Table of change in volume per atom and maximum atomic spin moment for point defects in crystals that contain sodium

The table below lists the change in volume per atom and maximum atomic spin moment of 10 point defects in crystals that contain sodium, all of which I calculated with PBEsol in GPAW.

| crystal | crystal structure | defect | change in volume (%) | max. spin moment of an atom (μB) |
|---|---|---|---|---|
| Cs2NaScCl6 | Fm-3m | Ti-doped, cell of 40 atoms | -0.76 | 0.8 |
| BaNa4S2I2 | P4/mmm | 12.5% Te | -0.49 | 0.2 |
| NaCuSe | P4/nmm | Co-doped, cell of 24 atoms | -0.18 | 1.6 |
| Na6ZnSe4 | P6_3mc | P-doped, cell of 44 atoms | 0.00 | 0.2 |
| NaAsF6 | R-3 | Si-doped, cell of 32 atoms | 1.56 | 0.1 |
| Na3AsSe3 | P2_13 | I-doped, cell of 28 atoms | 2.49 | 0.2 |
| NaMgF3 | Cmcm | 16.7% Ga | 2.61 | 0.4 |
| Na3P | P6_3/mmc | Ge-doped, cell of 24 atoms | 2.97 | 0.1 |
| K2NaCl3 | P-3m1 | 16.7% Se, +1.5% biaxial strain in the (0001) plane | 3.91 | 0.4 |
| Na2Mn2SbAs | P4mm | 25% Cu | 7.96 | 3.4 |

In this table the change in volume per atom and the maximum atomic spin moment show no clear relation.